## Calculated mean nearest-neighbour distance and electron affinity of single layers

The following table covers 15 single layers. Their mean nearest-neighbour distance and electron affinity are not measured values but results of PBEsol calculations that I carried out with Quantum ESPRESSO.

| crystal | mean nearest-neighbour distance (Å) | electron affinity (eV) |
|---|---|---|
| NiO2 | 1.8603 | 6.8 |
| ZrSnS4 | 2.5459 | 6.3 |
| V2MoS6 | 2.3265 | 5.9 |
| MoS3 | 2.1886 | 5.6 |
| TaRhS4 | 2.3696 | 5.5 |
| Cu2TeS4 | 2.3560 | 5.4 |
| ZrSe3 | 2.5504 | 5.0 |
| NaGaI4 | 2.8234 | 5.0 |
| Y2Te2Se | 2.9514 | 5.0 |
| ZrPbBr6 | 2.6690 | 4.2 |
| PdSeO3 | 1.7847 | 4.1 |
| GeSnPb6I16 | 3.1423 | 3.9 |
| Sn4SeS3 | 2.6235 | 3.5 |
| ZnCl2 | 2.4460 | 3.1 |
| GaN | 1.8383 | 3.1 |

In this table, the electron affinity and the mean nearest-neighbour distance show no clear relation to each other. Of the crystals in the table, GeSnPb6I16 has the largest mean nearest-neighbour distance (3.1423 Å) and PdSeO3 the smallest (1.7847 Å).